### Data set: Poisson's ratio, formation energy and elastic constant C12 of crystals of three elements

The data set covers 6 crystals of three elements. Their Poisson's ratio, formation energy and elastic constant C12 are computed values, from PBE+D3(BJ) calculations run in GPAW.

| crystal | Poisson's ratio | formation energy (eV/atom) | C12 (GPa) |
|---|---|---|---|
| GaInS2 (P-3m1) | 0.2596 | -0.644 | 27.15 |
| GaIn3Te4 (P3m1) | 0.2506 | -0.272 | 17.21 |
| Si4GeC7 (P-6) | 0.2582 | 0.441 | 196.87 |
| LiBeP (P4/nmm) | 0.2138 | -0.628 | 7.44 |
| GaB3P4 (P-43m) | 0.1859 | -0.209 | 79.46 |
| MoTeSe (P6_3mc) | 0.1901 | -0.466 | 34.19 |

Across the set, elastic constant C12 ranges from 7.44 GPa for LiBeP to 196.87 GPa for Si4GeC7. In most cases, the entries with a higher elastic constant C12 are also those with a higher formation energy. GaInS2 and GaIn3Te4 go against this tendency. The elastic constant C12 of GaInS2 is higher (27.15 GPa compared with 17.21 GPa), but its formation energy, at -0.644 eV/atom, is lower than the -0.272 eV/atom of GaIn3Te4.